We calculated change in volume per atom and distance to the site's neighbours for 15 point defects in crystals that contain cobalt with MACE-MPA-0 in MACE, and the results are collected in the table below.

```
crystal	crystal structure	defect	change in volume (%)	mean distance to neighbours (Å)
Fe5Co2	Fmmm	12.5% Pt, +1.2% biaxial strain in the (001) plane	1.019	2.5244
FeCo4Ni	P3m1	25% Ga, +1% biaxial strain in the (0001) plane	1.544	2.5250
VCo4Ni3Si4	Pm	25% Cu	1.920	2.5921
Fe2CoGe	F-43m	Al-doped, cell of 32 atoms	-0.103	2.4999
NbCo2	I4_1/amd	25% Mn, −1% biaxial strain in the (001) plane	0.029	2.3647
FeCo2Si	Heusler	V-doped, cell of 32 atoms	0.097	2.4221
MnCoB4	Pmm2	Ru-doped, cell of 24 atoms	2.574	2.1672
Fe3Co5Pt2	P4/mmm	16.7% Ga	0.335	2.4861
MnCoSb	half-Heusler	Ag-doped, cell of 24 atoms	3.705	2.7470
MnCo2Sn	Heusler	Fe-doped, cell of 32 atoms	0.073	2.5947
MnCoF4	Cmm2	Cl-doped, cell of 24 atoms	3.425	2.3491
Co2Si	Pnma	Al-doped, cell of 24 atoms	1.060	2.4542
Fe3Co2Ni7	Pmm2	14.3% Pt	4.236	2.5943
BaFeCoAs2	I-4m2	Mo-doped, cell of 25 atoms	1.781	2.4529
Fe9Co7	Pm-3m	Al-doped, cell of 32 atoms	0.556	2.5301
```

For change in volume per atom, the range runs from -0.103 % for Al-doped Fe2CoGe up to 4.236 % for Fe3Co2Ni7 with 14.3% Pt. We could not find any clear link between distance to the site's neighbours and change in volume per atom in these results. For change in volume per atom, the mean is 2.567 % across the 3 crystals that contain nickel and 1.213 % across the others.